**Calculated band gap, effective electron mass and density of crystals that contain tin**

The data set covers 8 crystals that contain tin. For each of them the band gap, effective electron mass and density were calculated in VASP 6.6.1 with LDA, and the results are listed in the table.

```
crystal     structure  band gap (eV)  electron mass (mₑ)  density (g/cm³)
SiSn3S8          R-3m            0.6                 0.4              4.2
Ba4HfSnO8        C2/m            3.3                 0.5              7.2
Ti2SnPb3O9       Cmmm            2.3                 1.2              8.8
TiSi8SnC10         Pm            1.3                 0.4              3.9
SnO2            P2_13            2.0                 0.4              4.4
MgSn2I3Br3       P31m            1.4                 0.3              4.9
ZrSnPb2O6      P4/mmm            2.4                 0.3              8.8
Zr2GeSnO8        Immm            1.8                 0.4              6.0
```

- In general, the density follows the band gap: where the band gap is larger, the density is usually higher too.
- An example that runs the other way is Ba4HfSnO8, whose band gap of 3.3 eV is larger than the 2.3 eV of Ti2SnPb3O9, while its density, 7.2 g/cm³, is lower than the 8.8 g/cm³ found for Ti2SnPb3O9.
- Averaged over the 5 crystals that contain oxygen, the band gap is 2.4 eV. For the remaining crystals the mean is 1.1 eV.
- The band gap is largest for Ba4HfSnO8, with 3.3 eV, and smallest for SiSn3S8, with 0.6 eV.